Below you'll find density and volume per atom of 9 crystals of space group P-4m2, as calculated with PBEsol+D3(BJ) in SIESTA. Mean atomic masses are taken from the formulas rather than calculated.

| crystal | mean atomic mass (u) | density (g/cm³) | volume per atom (Å³) |
|---|---|---|---|
| SiSnC2 | 43 | 5.518 | 12.851 |
| GaAlAs2 | 62 | 4.528 | 22.605 |
| GaAlP2 | 40 | 3.285 | 20.050 |
| In2AsP | 84 | 5.254 | 26.510 |
| Cd2TeSe | 108 | 6.039 | 29.657 |
| GaAlSb2 | 85 | 4.961 | 28.471 |
| Na2MgS2 | 27 | 1.881 | 23.732 |
| MgCu2F12 | 25 | 3.353 | 12.524 |
| GaBP2 | 36 | 3.843 | 15.391 |

- Of all entries, Cd2TeSe shows the largest volume per atom, 29.657 Å³, and MgCu2F12 the smallest, 12.524 Å³.
- Crystals with a higher mean atomic mass mostly have a larger volume per atom as well, though not in every case.
- An exception shows up with SiSnC2, whose mean atomic mass of 43 u is higher than that of Na2MgS2 (27 u). Its volume per atom, 12.851 Å³, is nonetheless smaller than the 23.732 Å³ of Na2MgS2.